Calculated elastic constant C13, maximum zone-centre phonon frequency without LO shift, formation energy and elastic constant C12 of crystals of space group R3m

The table lists the elastic constant C13, maximum zone-centre phonon frequency without LO shift, formation energy and elastic constant C12 of 18 crystals of space group R3m, calculated with PET-MAD-S 1.6 in UPET.

| crystal | C13 (GPa) | max. phonon at Γ, no LO shift (cm⁻¹) | formation energy (eV/atom) | C12 (GPa) |
|---|---|---|---|---|
| B4SbAs2P | 40 | 745.7 | -0.0198 | 61.1 |
| YSc2In2N5 | 87 | 655.6 | -1.2490 | 103.3 |
| HfNb2V2N5 | 207 | 612.1 | -1.3123 | 180.6 |
| ZrTi2Ta2N5 | 191 | 578.5 | -1.5811 | 139.6 |
| Al7AsP6 | 38 | 481.2 | -0.7165 | 47.5 |
| Si9GeSn6 | 34 | 472.9 | 0.1443 | 38.1 |
| Al2AsP | 35 | 413.0 | -0.6671 | 44.1 |
| Si4Ge7Sn3 | 33 | 400.1 | 0.0708 | 40.9 |
| Li4MgHg2Ge | 16 | 354.6 | -0.2998 | 26.4 |
| Al2In3Sb4P | 30 | 352.5 | -0.2228 | 32.8 |
| AlIn4Sb3P2 | 31 | 318.0 | -0.2476 | 34.1 |
| In5Sb2As2P | 31 | 313.0 | -0.2898 | 34.7 |
| In4SbAs2P | 32 | 308.4 | -0.3157 | 37.8 |
| Ga4InSb3As2 | 27 | 254.2 | -0.2580 | 30.9 |
| Ga2SbAs | 28 | 251.6 | -0.3108 | 32.2 |
| NaAsTeSe | 22 | 219.8 | -0.4990 | 34.9 |
| InPd5Sn | 90 | 199.9 | -0.3946 | 164.8 |
| Hg3Pt2Sn | 83 | 150.5 | -0.1383 | 89.4 |

The elastic constant C12 and the elastic constant C13 tend to rise together. Where the elastic constant C12 is higher, the elastic constant C13 is mostly higher. NaAsTeSe departs from the tendency relative to Al2In3Sb4P: a higher elastic constant C12 (34.9 GPa against 32.8 GPa) with a lower elastic constant C13 (22 GPa against 30 GPa).